Listed here are the electron affinity, ionisation energy and band gap of 14 films that contain antimony. Each value was computed with HSE06 in the unnamed code. Before these calculations, all crystal structures had been relaxed with r2SCAN.

| crystal | crystal structure | film | electron affinity (eV) | ionisation energy (eV) | band gap (eV) |
|---|---|---|---|---|---|
| BaSrCa2Sb2O(100) | I4mm | 9.6 Å | 2.06 | 2.7 | 0.7 |
| Sr2Ca2BiSbO(100) | I4mm | 4.8 Å | 2.29 | 3.2 | 1.0 |
| Hf2InPt2Sb(110) | I-42d | 4.5 Å | 3.84 | 4.1 | 0.3 |
| Ti2GaPt2Sb(110) | I-42d | 10.7 Å | 4.06 | 4.3 | 0.2 |
| BeSnSb2(110) | I-42d | 19.2 Å | 4.38 | 4.8 | 0.5 |
| GaIn4Sb5(100) | I-4m2 | 9.3 Å | 3.69 | 4.9 | 1.2 |
| Ga2InB2Sb5(11-20) | R3m | 8.2 Å | 4.12 | 4.9 | 0.7 |
| AlGa2InSb4(11-20) | R3m | 11.0 Å | 3.88 | 5.0 | 1.1 |
| AlGaIn3Sb5(11-20) | R3m | 9.0 Å | 3.69 | 5.0 | 1.3 |
| Ga3InSb2As2(11-20) | P3m1 | 10.7 Å | 3.83 | 5.0 | 1.2 |
| In4CdSb4S(11-20) | R3m | 9.1 Å | 3.62 | 5.1 | 1.5 |
| In6SbAs2P3(10-10) | P31m | 19.5 Å | 4.02 | 5.1 | 1.1 |
| AlGa2In2Sb5(11-20) | R3m | 4.5 Å | 3.57 | 5.3 | 1.7 |
| CuSbS2(100) | Pnma | 9.0 Å | 4.58 | 5.6 | 1.0 |

The band gap is largest for AlGa2In2Sb5(11-20) (1.7 eV) and smallest for Ti2GaPt2Sb(110) (0.2 eV). The ionisation energy and the band gap tend to go together. A higher ionisation energy usually comes with a larger band gap. Not every pair fits. For CuSbS2(100) the ionisation energy is 5.6 eV, for AlGaIn3Sb5(11-20) it is 5.0 eV, so CuSbS2(100) has the higher ionisation energy. Its band gap, 1.0 eV, is still smaller than that of AlGaIn3Sb5(11-20), 1.3 eV. Ti2GaPt2Sb(110) against BaSrCa2Sb2O(100) is a further exception. For Ti2GaPt2Sb(110) the ionisation energy is 4.3 eV, for BaSrCa2Sb2O(100) it is 2.7 eV, so Ti2GaPt2Sb(110) has the higher ionisation energy. The band gap of Ti2GaPt2Sb(110) is 0.2 eV, which is smaller than 0.7 eV. The mean band gap is 1.4 eV for the 3 crystals that contain aluminium and 0.9 eV for the rest.